The table below lists the elastic constant C13, density and c-axis thermal expansion coefficient at 300 K of 12 crystals of space group P4/nmm, all calculated with PET-OMAD-S in UPET.

```
crystal  C13 (GPa)  density (g/cm³)  c-axis thermal expansion coefficient at 300 K (×10⁻⁶/K)
KCdBi           12            6.080                                                      8.5
KMgSb           13            3.299                                                     27.4
KCdSb           13            4.882                                                     24.6
CsLiSe          14            4.338                                                     20.4
RbLiS           17            3.014                                                     17.1
KLiS            20            2.061                                                     32.2
NaLiSe          20            3.055                                                     38.2
NaZnAs          20            4.521                                                     19.6
NaLiS           22            1.989                                                     42.1
ZrSiS           74            5.058                                                      4.6
TiSiSe          75            5.457                                                      7.2
TaSiAs         105            9.922                                                      7.2
```

Of all the crystals listed, TaSiAs has the highest density (9.922 g/cm³) and NaLiS the lowest (1.989 g/cm³). The c-axis thermal expansion coefficient at 300 K and the density tend to run against each other. Where the c-axis thermal expansion coefficient at 300 K is larger, the density is mostly lower. One exception is KCdSb compared with RbLiS. Although the c-axis thermal expansion coefficient at 300 K of KCdSb is larger, at 24.6 ×10⁻⁶/K against 17.1 ×10⁻⁶/K, its density of 4.882 g/cm³ is higher than the 3.014 g/cm³ of RbLiS. If we change only one element and move it down its group, the density rises at each step: NaLiS 1.989 g/cm³, KLiS 2.061 g/cm³, RbLiS 3.014 g/cm³. If we separate out the 3 crystals that contain silicon, their mean density is 6.812 g/cm³, against 3.693 g/cm³ for the rest.